Crystals that contain germanium: volume per atom, effective hole mass, minimum direct gap and density

Let us work through a set of 13 crystals that contain germanium. Their volume per atom, effective hole mass, minimum direct gap and density were calculated with VASP 6.6.1 at the r2SCAN+rVV10 level and are listed below.

```
crystal      structure  volume per atom (Å³)  hole mass (mₑ)  minimum direct gap (eV)  density (g/cm³)
GeBiSb3Te7        P3m1                 32.22            0.09                      0.5             6.61
Y2Ge2Te5         P-3m1                 30.99            0.59                      1.0             5.72
GeBi2Sb2Se7       P3m1                 27.07            0.26                      0.4             6.58
GeBiSbSe4          R3m                 26.60            0.33                      0.4             6.41
GeSnSe2         Pmn2_1                 25.32            0.28                      1.1             5.73
Ge3PbSe4            Pm                 24.87            0.46                      1.1             6.18
ScGe2SbS5         P3m1                 21.21            1.19                      0.9             4.11
Zn2GeSn3O6        P4mm                 16.35            0.83                      1.7             5.55
GePbO2            P4mm                 15.78            1.08                      2.3             8.20
MgHfGe2O5         P3m1                 14.87            4.30                      1.4             5.31
GeSnO3            C2/m                 13.49            0.40                      1.2             5.89
ZrGeO4           I-4m2                 12.41            4.59                      4.0             5.08
CaLi2GeO4        I-42m                 10.78            2.10                      5.0             3.67
```

The largest volume per atom in the table belongs to GeBiSb3Te7 (32.22 Å³). The smallest belongs to CaLi2GeO4 (10.78 Å³). As a rule, a larger volume per atom tends to come with a smaller minimum direct gap in this table, though not in every case. An exception appears with Y2Ge2Te5 and GeBiSbSe4. Although Y2Ge2Te5 has the larger volume per atom (30.99 Å³ against 26.60 Å³), its minimum direct gap of 1.0 eV is larger than the 0.4 eV of GeBiSbSe4. Splitting the table helps here. The 6 crystals that contain oxygen average 13.95 Å³ in volume per atom, while the rest average 26.90 Å³. Whether every crystal here can actually be made is not something these calculations show. Some of them are known only on paper.